### Calculated mean nearest-neighbour distance and formation energy of crystals of space group P2/m

For 10 crystals of space group P2/m, the mean nearest-neighbour distance and formation energy were calculated with PET-OMat-S using UPET 0.3.1, and the results are collected in the following table. No calculation is needed for the mean atomic mass, which is given by the formula.

<table>
<tr><th>crystal</th><th>mean nearest-neighbour distance (Å)</th><th>formation energy (eV/atom)</th><th>mean atomic mass (u)</th></tr>
<tr><td>InAlN2</td><td>2.15</td><td>-0.3338</td><td>42</td></tr>
<tr><td>ZrHfCr2N4</td><td>2.15</td><td>-1.1217</td><td>54</td></tr>
<tr><td>Hf3Ti5N8</td><td>2.16</td><td>-1.7756</td><td>55</td></tr>
<tr><td>HfNb2VN4</td><td>2.17</td><td>-1.1696</td><td>59</td></tr>
<tr><td>WMo3N4</td><td>2.18</td><td>-0.4369</td><td>66</td></tr>
<tr><td>Cu2Au3Pd2Si3</td><td>2.48</td><td>-0.1423</td><td>102</td></tr>
<tr><td>NiCu</td><td>2.49</td><td>0.0173</td><td>61</td></tr>
<tr><td>Co2Ni4PdPt</td><td>2.57</td><td>0.0174</td><td>82</td></tr>
<tr><td>Sn3SeS2</td><td>2.94</td><td>-0.4217</td><td>83</td></tr>
<tr><td>CaY2Te4</td><td>3.08</td><td>-1.4966</td><td>104</td></tr>
</table>

Close in mean atomic mass (102 u and 104 u), the crystals Cu2Au3Pd2Si3 and CaY2Te4 are far apart in mean nearest-neighbour distance, at 2.48 Å and 3.08 Å. On the whole, a higher mean atomic mass goes with a larger mean nearest-neighbour distance in this table. Against this trend, Cu2Au3Pd2Si3 has a higher mean atomic mass than Co2Ni4PdPt (102 u and 82 u), but a mean nearest-neighbour distance that is smaller, 2.48 Å as opposed to 2.57 Å.